## Work function and density of states near the Fermi level for a set of films that contain niobium

The table lists work function and density of states near the Fermi level for 13 films that contain niobium. All values were calculated with LDA in GPAW. Structures were relaxed beforehand with PBEsol, not with the method used here.

| crystal | crystal structure | film | work function (eV) | DOS within 0.2 eV of the Fermi level (states/eV per atom) |
|---|---|---|---|---|
| NbSiC2(11-20) | R3m | 9.6 Å | 4.3 | 0.34 |
| TiNbC2(11-20) | R-3m | 7.7 Å | 4.2 | 0.35 |
| NbC(001) | rock salt | 8.9 Å | 3.9 | 0.40 |
| Ta2NbN3(10-10) | – | 14 Å, N at the surface | 4.9 | 0.40 |
| Nb3W3Si8As4(001) | – | 12 Å, As at the surface | 5.0 | 0.46 |
| TaNbB2(010) | Amm2 | 9.8 Å | 4.3 | 0.51 |
| Nb2CN(110) | P4/mmm | 8.8 Å | 3.8 | 0.51 |
| Ta2NbSi6(001) | C222 | 19.7 Å | 4.4 | 0.57 |
| NbS2(100) | rutile | 15.0 Å | 5.7 | 0.62 |
| TiNbSiGe(100) | – | 7 Å, Nb at the surface | 4.4 | 0.74 |
| TiNbSi2(010) | – | 8 Å, Nb at the surface | 4.1 | 0.81 |
| NbN(11-20) | WC type | 4.4 Å | 4.1 | 0.85 |
| Nb2WMo(010) | Cmmm | 9.1 Å | 4.8 | 0.92 |

Knowing the density of states near the Fermi level of a crystal here says little about its work function. NbS2(100) has the largest work function in the table, at 5.7 eV. Nb2CN(110) has the smallest, at 3.8 eV.